**Computed values of work function and density of states near the Fermi level for films that contain tin**

The table below lists the work function and density of states near the Fermi level of 7 films that contain tin, as calculated with HSE06 in the unnamed plane-wave code. The atomic positions and cell shapes had been optimized beforehand with PBEsol.

<table>
<tr><th>crystal</th><th>crystal structure</th><th>film</th><th>work function (eV)</th><th>DOS within 0.2 eV of the Fermi level (states/eV per atom)</th></tr>
<tr><td>TiCu6Sn(001)</td><td>–</td><td>10 Å, Ti at the surface</td><td>3.73</td><td>0.494</td></tr>
<tr><td>Cu2Sn3(0001)</td><td>–</td><td>13 Å, Sn at the surface</td><td>4.21</td><td>0.428</td></tr>
<tr><td>In5Sn(10-10)</td><td>R32</td><td>6.6 Å</td><td>3.99</td><td>0.412</td></tr>
<tr><td>In3Hg2Sn5Bi5(100)</td><td>–</td><td>9 Å, Hg at the surface</td><td>4.07</td><td>0.389</td></tr>
<tr><td>PdPt2Sn6(10-10)</td><td>P-3m1</td><td>15.7 Å</td><td>4.44</td><td>0.354</td></tr>
<tr><td>Sn4S5(001)</td><td>I4/m</td><td>8.3 Å</td><td>4.67</td><td>0.341</td></tr>
<tr><td>Ti7Ru14Si5Sn2(110)</td><td>–</td><td>15 Å, Sn at the surface</td><td>4.27</td><td>0.224</td></tr>
</table>

Of all the entries, TiCu6Sn(001) shows the highest density of states near the Fermi level (0.494 states/eV per atom) and Ti7Ru14Si5Sn2(110) the lowest (0.224 states/eV per atom). As a rule, those crystals whose density of states near the Fermi level is higher have a work function that is smaller. An exception is Cu2Sn3(0001) compared with In5Sn(10-10). Its density of states near the Fermi level is higher: 0.428 states/eV per atom versus 0.412 states/eV per atom. Its work function is larger: 4.21 eV versus 3.99 eV.